Calculated values of change in volume per atom and distance to the site's neighbours for 20 point defects in crystals that contain tellurium follow. Method: r2SCAN. Program: VASP.

```
crystal      crystal structure                                         defect  change in volume (%)  mean distance to neighbours (Å)
TiRuTe            half-Heusler                     Se-doped, cell of 24 atoms                  -1.3                           2.5949
GaCuTe2                  I-42d                                         25% Ge                   1.7                           2.7628
CdHgTeSe                  Pmm2                                         25% Sb                  -0.6                           2.7504
CdTe               zinc blende                                       12.5% Si                  -3.2                           2.6080
GaAgTe2                  I-42d                     Zn-doped, cell of 32 atoms                   0.3                           2.6830
Y2TeO2                  I4/mmm                                         25% Pb                   8.1                           2.4096
NiTe2                     Pa-3                     Co-doped, cell of 24 atoms                  -0.5                           2.5815
Li2Te             antifluorite                                         25% As                  -5.7                           2.6368
Li2ZrTeO6                   R3                     Mg-doped, cell of 40 atoms                   1.8                           2.0275
ZnTe               zinc blende                     Ga-doped, cell of 32 atoms                   1.2                           2.7753
AlCuTeS             I2_12_12_1                     Si-doped, cell of 32 atoms                   0.2                           2.4919
MgCd2Hg3Te6               P3m1                                       11.1% Au                  -1.1                           2.7343
Ge2TeSe                     Cm  25% Bi, −1% biaxial strain in the (010) plane                  -0.1                           2.9349
Pb6Te5Se                 P-3m1                     Sb-doped, cell of 36 atoms                  -0.6                           3.0609
Hg4Te3S                  I-42m                      P-doped, cell of 32 atoms                  -0.6                           2.4735
ZrTe                   WC type                     Se-doped, cell of 36 atoms                  -0.9                           2.8428
Cd4Te3Se                  Amm2                                       12.5% Ga                  -0.4                           2.7445
PdTe2                     Pa-3                     Bi-doped, cell of 24 atoms                   0.5                           2.8575
ReMoTe2S2                 Imm2                                       12.5% As                  -0.9                           2.6640
Be4Te3Se                 P-43m                     Bi-doped, cell of 32 atoms                   0.3                           2.4856
```

The change in volume per atom and the distance to the site's neighbours show no clear relation in this table.